# Sheets that contain sulfur: ionisation energy, minimum direct gap, energy above the bulk and electron affinity

The table lists the ionisation energy, minimum direct gap, energy above the bulk and electron affinity of 7 sheets that contain sulfur. All values were calculated with r2SCAN+D3(BJ) in GPAW.

| crystal | form | ionisation energy (eV) | minimum direct gap (eV) | energy above the bulk (J/m²) | electron affinity (eV) |
|---|---|---|---|---|---|
| InSb2S4Cl | 2 layers | 6.11 | 1.86 | 0.451 | 4.261 |
| Pd3P2S8 | 2 layers | 6.60 | 2.00 | 0.421 | 4.719 |
| Hf3Te2Se3S | 2 layers | 5.10 | 0.44 | 0.329 | 4.832 |
| TiSn2S6 | 2 layers | 6.75 | 1.21 | 0.318 | 5.904 |
| ZrSnS4 | 3 layers | 6.91 | 1.24 | 0.315 | 6.376 |
| PtSn2S6 | single layer | 6.64 | 2.21 | 0.310 | 4.899 |
| HfTeS | single layer | 5.07 | 0.56 | 0.277 | 4.838 |

The electron affinity generally decreases with increasing energy above the bulk. This holds for most, though not necessarily all, of the crystals. An example against the trend is TiSn2S6. Its energy above the bulk of 0.318 J/m² exceeds the 0.277 J/m² of HfTeS. Its electron affinity of 5.904 eV is nonetheless larger than that of HfTeS, which is 4.838 eV. Of all crystals listed, InSb2S4Cl has the highest energy above the bulk (0.451 J/m²). HfTeS has the lowest energy above the bulk (0.277 J/m²).